The maximum atomic spin moments of 9 crystals that contain oxygen were calculated with r2SCAN, using VASP 6.6.1, and are collected in the table. Structural relaxation had been carried out beforehand with PBEsol. The mean atomic mass needs no calculation beyond the formula itself.

<table>
<tr><th>crystal</th><th>structure</th><th>mean atomic mass (u)</th><th>max. spin moment of an atom (μB)</th></tr>
<tr><td>Na2VMn3O8</td><td>R-3m</td><td>27.84</td><td>3.35</td></tr>
<tr><td>LaSc2FeO6</td><td>I-42m</td><td>38.07</td><td>4.04</td></tr>
<tr><td>Hf3VO8</td><td>C222</td><td>59.53</td><td>1.04</td></tr>
<tr><td>Na2TaMn3O8</td><td>R-3m</td><td>37.12</td><td>3.80</td></tr>
<tr><td>LaYFe2O6</td><td>I-42m</td><td>43.55</td><td>3.63</td></tr>
<tr><td>MnIn2O4</td><td>spinel</td><td>49.80</td><td>4.48</td></tr>
<tr><td>Li8VO6</td><td>R-3</td><td>13.50</td><td>1.00</td></tr>
<tr><td>CrAuO2</td><td>C2/m</td><td>70.24</td><td>2.81</td></tr>
<tr><td>V2SeO2</td><td>I4/mmm</td><td>42.57</td><td>1.95</td></tr>
</table>

The largest maximum atomic spin moment belongs to MnIn2O4 (4.48 μB) and the smallest to Li8VO6 (1.00 μB). No consistent trend connects the maximum atomic spin moment with the mean atomic mass in the table. The 4 crystals that contain vanadium have a mean maximum atomic spin moment of 1.83 μB. The others average 3.75 μB.